Consider the following 12 crystals of the CsCl type. Their Fermi velocity and mean nearest-neighbour distance were calculated using GPAW at the PBEsol level, and the results are given in the table. The mean atomic mass listed here is fixed by the formula and is not part of the computed data.

```
crystal  mean Fermi velocity (×10⁵ m/s)  mean nearest-neighbour distance (Å)  mean atomic mass (u)
HfCu                              2.624                               2.7714                 121.0
CoOs                              3.048                               2.5128                 124.6
HfSn                              3.688                               3.0305                 148.6
MnSi                              4.117                               2.4060                  41.5
LuRu                              4.715                               2.8480                 138.0
LaBe                              4.860                               3.0767                  74.0
MnRu                              4.943                               2.5581                  78.0
BePd                              5.680                               2.4283                  57.7
NiGe                              6.581                               2.5377                  65.7
PtSn                              7.382                               2.8781                 156.9
TaMo                              7.898                               2.7686                 138.4
MgAg                             12.709                               2.8424                  66.1
```

Of all the crystals listed, MgAg has the highest Fermi velocity (12.709 ×10⁵ m/s) and HfCu the lowest (2.624 ×10⁵ m/s). No clear tendency links the mean nearest-neighbour distances to the Fermi velocities of these crystals. The mean nearest-neighbour distance hardly distinguishes HfCu (2.7714 Å) from TaMo (2.7686 Å), yet their Fermi velocities differ markedly, at 2.624 ×10⁵ m/s and 7.898 ×10⁵ m/s.